For each of 9 crystals of space group Cmcm, the table gives the density of states near the Fermi level and electron–phonon coupling constant as calculated with r2SCAN in the unnamed code.

| crystal | DOS within 0.2 eV of the Fermi level (states/eV per atom) | electron–phonon coupling λ |
|---|---|---|
| TiB | 0.5 | 0.3 |
| TiSi2 | 0.2 | 0.2 |
| Ir2W | 0.5 | 0.4 |
| AlCu2 | 0.3 | 0.3 |
| V3Ru | 0.5 | 0.2 |
| WB | 0.4 | 0.7 |
| Ti3Ru | 0.9 | 0.5 |
| Cu2Pt | 0.3 | 0.1 |
| Nb3Mo | 1.0 | 0.8 |

Crystals with a larger electron–phonon coupling constant tend to have a higher density of states near the Fermi level as well. One departure from the tendency involves AlCu2 and V3Ru. Although AlCu2 has the larger electron–phonon coupling constant of the two, at 0.3 against 0.2, its density of states near the Fermi level of 0.3 states/eV per atom is lower than the 0.5 states/eV per atom of V3Ru.